Calculated minimum direct gap, electron affinity and mean nearest-neighbour distance of single layers that contain selenium

This table gives minimum direct gap, electron affinity and mean nearest-neighbour distance for 11 single layers that contain selenium. The values are not measured. They were calculated with HSE06+D3, using VASP.

| crystal | minimum direct gap (eV) | electron affinity (eV) | mean nearest-neighbour distance (Å) |
|---|---|---|---|
| MgPSe3 | 3.09 | 3.5 | 2.2957 |
| AsSe2 | 2.83 | 3.2 | 2.3621 |
| Al2Se5 | 2.57 | 3.6 | 2.4047 |
| Ga2Se5 | 2.55 | 3.6 | 2.4181 |
| Mg2Al2Se5 | 2.33 | 3.1 | 2.4516 |
| SbSe2 | 2.31 | 3.8 | 2.4889 |
| AlIn2Se3 | 2.91 | 3.7 | 2.4924 |
| Hf2TiSe4S2 | 1.00 | 5.1 | 2.5471 |
| HfSe2 | 2.27 | 4.8 | 2.6634 |
| ZrSn3Se8 | 1.41 | 5.6 | 2.6882 |
| Sb2Te2Se | 1.18 | 4.3 | 2.9026 |

MgPSe3 has the largest minimum direct gap, 3.09 eV. Hf2TiSe4S2 has the smallest, 1.00 eV. The table shows a tendency for the minimum direct gap to decrease as the mean nearest-neighbour distance increases. Some crystals do not fit this tendency. AlIn2Se3 and Ga2Se5 do not follow this tendency. AlIn2Se3 has the larger mean nearest-neighbour distance (2.4924 Å against 2.4181 Å), but its minimum direct gap is larger (2.91 eV against 2.55 eV). The tendency also fails for ZrSn3Se8 and Hf2TiSe4S2. ZrSn3Se8 has the larger mean nearest-neighbour distance of the two (2.6882 Å and 2.5471 Å), yet the minimum direct gap of ZrSn3Se8, 1.41 eV, is larger than the 1.00 eV of Hf2TiSe4S2.